Calculated density, band gap and mean nearest-neighbour distance are given here for 12 crystals of space group P-6m2 that contain oxygen. The method is LDA, and the program is GPAW 26.7.0. The mean atomic mass is taken from the formula, not from the calculations.

```
crystal    density (g/cm³)  band gap (eV)  mean atomic mass (u)  mean nearest-neighbour distance (Å)
Y2MnNiO6               5.5           0.00                    39                                1.925
ZnFeO2                 5.8           0.00                    38                                1.952
AlGaIn2O6              6.4           1.92                    42                                1.953
MgZnO2                 4.7           1.33                    30                                1.977
MgCuO2                 4.8           0.00                    30                                1.989
WMoO4                  8.7           0.38                    57                                2.008
MnZnO2                 5.5           0.00                    38                                2.029
LaAlO3                 4.4           1.58                    43                                2.071
LuY2ScO6               6.1           2.99                    49                                2.105
La2LuScO6              6.6           3.11                    59                                2.144
LaScO3                 4.3           1.39                    46                                2.186
LaLuO3                 6.3           1.67                    72                                2.267
```

Where the mean atomic mass is higher, the band gap is usually larger too. Compare WMoO4 with AlGaIn2O6. The mean atomic mass of WMoO4 is higher: 57 u against 42 u. The band gap of WMoO4 is smaller: 0.38 eV against 1.92 eV.

Another departure from the tendency involves Y2MnNiO6 and MgZnO2. Of the two, Y2MnNiO6 has the higher mean atomic mass (39 u versus 30 u). Its band gap is smaller, however, with 0.00 eV versus 1.33 eV for MgZnO2. Averaged over the 3 crystals that contain lutetium, the band gap is 2.59 eV. Averaged over the others, it is 0.73 eV.